# Substitution energy and change in volume per atom across aluminium-doped crystals, computed values

The table below lists the substitution energy and change in volume per atom of 7 aluminium-doped crystals, all calculated with MACE-MPA-0 in MACE 0.3.16.

| crystal | crystal structure | defect | substitution energy (eV) | change in volume (%) |
|---|---|---|---|---|
| TiSi2 | Fddd | Al-doped, +1% biaxial strain in the (001) plane, cell of 36 atoms | 0.425 | 0.354 |
| TiSiO4 | P2 | Al-doped, cell of 36 atoms | 1.996 | -1.796 |
| SiGe | P-6m2 | Al-doped, cell of 72 atoms | 0.455 | 0.416 |
| Pd2Si | P-62m | Al-doped, cell of 27 atoms | -0.136 | 0.631 |
| CuSn | NiAs type | Al-doped, cell of 32 atoms | 0.091 | -1.306 |
| Si | diamond | Al-doped, cell of 32 atoms | 0.499 | 1.057 |
| Nb | bcc | Al-doped, cell of 32 atoms | -0.535 | -0.614 |

Among these crystals, Al-doped TiSiO4 has the smallest change in volume per atom, -1.796 %, while Al-doped Si has the largest change in volume per atom, 1.057 %. Knowing the substitution energy of a crystal in this table tells you little about its change in volume per atom.

The defects are neutral, and their energies refer to atoms exchanged with the pure elements.